## Calculated density, formation energy and volume per atom for crystals of space group Fd-3m that contain carbon

For 8 crystals of space group Fd-3m that contain carbon, we calculated the density, formation energy and volume per atom with PBE, running VASP 6.6.1. Here is what came out. The mean atomic mass is given by the formula of each crystal and is not an output of the calculations.

| crystal | density (g/cm³) | mean atomic mass (u) | formation energy (eV/atom) | volume per atom (Å³) |
|---|---|---|---|---|
| HfNbC2 | 10.35 | 74 | -0.8367 | 11.844 |
| ZrTaC2 | 10.20 | 74 | -0.8339 | 12.050 |
| Ti2C | 4.44 | 36 | -0.7012 | 13.420 |
| HfWC2 | 14.13 | 97 | -0.4951 | 11.348 |
| Ta2C | 14.75 | 125 | -0.4874 | 14.034 |
| Nb2C | 7.71 | 66 | -0.4639 | 14.203 |
| Ge2C | 5.78 | 52 | 0.8514 | 15.057 |
| CsW2C6 | 4.99 | 64 | 1.5981 | 21.154 |

On the whole, the mean atomic mass follows the density upward, although some crystals may not fit the trend. Ge2C and CsW2C6 go against this. The density of Ge2C is higher (5.78 g/cm³ versus 4.99 g/cm³), but its mean atomic mass, 52 u, is lower than the 64 u of CsW2C6. CsW2C6 ends up less dense than Ge2C despite its heavier atoms, because its volume per atom is 21.154 Å³ while that of Ge2C is 15.057 Å³. The extra room per atom is enough to account for it. PBE usually gives volumes slightly larger than measured, and so densities that are slightly too low.